The table lists the maximum atomic spin moment and outward shift of the neighbours of 9 nitrogen vacancies. All values were calculated with PBEsol in VASP 6.6.1.

| crystal | crystal structure | defect | max. spin moment of an atom (μB) | mean outward shift of neighbours (Å) |
|---|---|---|---|---|
| ScAl5N6 | Cm | N vacancy (site 2 of 6), cell of 35 atoms | 0.2 | -0.08 |
| Si3N4 | P6_3/m | N vacancy (site 1 of 2), cell of 27 atoms | 0.1 | -0.09 |
| AlN | wurtzite | N vacancy, −0.5% biaxial strain in the (0001) plane, cell of 35 atoms | 0.1 | -0.02 |
| ZnCdC4S4N4 | I-4 | N vacancy, cell of 27 atoms | 0.3 | -0.79 |
| Sc2AlGaN4 | P3m1 | N vacancy (next to 1 Al and 3 Sc), cell of 31 atoms | 0.1 | -0.04 |
| Al2Ga3InN6 | P3m1 | N vacancy (site 4 of 6), cell of 35 atoms | 0.0 | -0.01 |
| Si5GeN8 | I-4 | N vacancy (next to 3 Si), cell of 27 atoms | 0.2 | -0.06 |
| MgZnSi2N4 | P2_1 | N vacancy (site 4 of 4), cell of 31 atoms | 0.1 | 0.01 |
| Si3Ge2SnN8 | C2 | N vacancy (site 3 of 4), cell of 27 atoms | 0.2 | -0.13 |

The N vacancy in MgZnSi2N4 came out with the largest outward shift of the neighbours (0.01 Å), while the N vacancy in ZnCdC4S4N4 had the smallest (-0.79 Å). A larger outward shift of the neighbours tended to go with a smaller maximum atomic spin moment in this table. The N vacancy in Si5GeN8 and the N vacancy in Si3N4 did not fit this. The outward shift of the neighbours of the N vacancy in Si5GeN8 was larger (-0.06 Å against -0.09 Å), but its maximum atomic spin moment, 0.2 μB, was larger than the 0.1 μB of the N vacancy in Si3N4.